Calculations with HSE06 in Quantum ESPRESSO gave the band gaps shown below for 13 crystals of two elements. Structures: relaxed in advance with r2SCAN+D3(BJ), not with the method used for these values. Unlike the other columns, the mean atomic mass is fixed by the formula alone.

| crystal | mean atomic mass (u) | band gap (eV) |
|---|---|---|
| VO4 (C2/c) | 22.99 | 2.3 |
| BeCl2 (Ibam) | 26.64 | 7.9 |
| TiS3 (P2_1/m) | 36.01 | 1.1 |
| SiBr3 (C2/m) | 66.95 | 5.1 |
| MoS2 (P6_3/mmc) | 53.36 | 1.4 |
| CdCl2 (R-3m) | 61.10 | 4.6 |
| ZrS2 (CdI2 type) | 51.78 | 1.6 |
| TiBr4 (C2/c) | 73.50 | 2.7 |
| SiP (Cmc2_1) | 29.53 | 1.8 |
| VS4 (C2/c) | 35.84 | 1.6 |
| HgI2 (P4_2/nmc) | 151.46 | 2.0 |
| BeBr2 (Ibam) | 56.27 | 6.5 |
| BeCl2 (CdI2 type) | 26.64 | 7.3 |

Sorting by mean atomic mass gives no clear ordering of the band gap. The band gap is largest for BeCl2 (Ibam), at 7.9 eV, and smallest for TiS3, at 1.1 eV. The 3 crystals that contain beryllium have a mean band gap of 7.2 eV. The others average 2.4 eV.